This section treats 9 crystals of the Cu3Au type that contain silver. The table gives their formation energy and lattice parameter a, each computed with PET-OMAD-S in UPET 0.3.1.

```
crystal,formation energy (eV/atom),a (Å)
V3Ag,0.3562,3.818
CuAg3,0.0729,3.946
Ag3Rh,0.2552,3.983
Ag3Au,-0.0404,4.053
MgAg3,-0.1637,4.076
InAg3,-0.0507,4.141
Ag3Sn,-0.0338,4.173
AgPb3,0.1210,4.748
K3Ag,0.1887,5.624
```

In this table the lattice parameter a and the formation energy show no clear relation. For Ag3Rh the lattice parameter a is 3.983 Å, for Ag3Au it is 4.053 Å, almost the same. The formation energy, in contrast, differs clearly: 0.2552 eV/atom and -0.0404 eV/atom.